## Density and lattice parameter a of crystals with the spinel structure from calculation

Below are the calculated density and lattice parameter a of 12 crystals with the spinel structure. All values come from LDA calculations in CP2K 2026.2.

```json
[
  {"crystal": "Ga2CdO4", "density (g/cm³)": 6.6, "a (Å)": 8.582},
  {"crystal": "Y2CdS4", "density (g/cm³)": 4.1, "a (Å)": 11.035},
  {"crystal": "Ga2CdS4", "density (g/cm³)": 4.6, "a (Å)": 10.304},
  {"crystal": "MgAl2O4", "density (g/cm³)": 3.6, "a (Å)": 8.039},
  {"crystal": "MgSc2O4", "density (g/cm³)": 3.6, "a (Å)": 8.659},
  {"crystal": "ZnAl2O4", "density (g/cm³)": 4.7, "a (Å)": 8.013},
  {"crystal": "Co2NiS4", "density (g/cm³)": 5.3, "a (Å)": 9.120},
  {"crystal": "La2MgS4", "density (g/cm³)": 3.7, "a (Å)": 11.512},
  {"crystal": "FeNi2Te4", "density (g/cm³)": 7.9, "a (Å)": 10.482},
  {"crystal": "Al2CoO4", "density (g/cm³)": 4.6, "a (Å)": 8.002},
  {"crystal": "ZnAl2S4", "density (g/cm³)": 3.4, "a (Å)": 9.895},
  {"crystal": "Sc2CdS4", "density (g/cm³)": 3.7, "a (Å)": 10.585}
]
```

The density does not follow the lattice parameter a in any clear way here. The highest density belongs to FeNi2Te4 (7.9 g/cm³). The lowest belongs to ZnAl2S4 (3.4 g/cm³).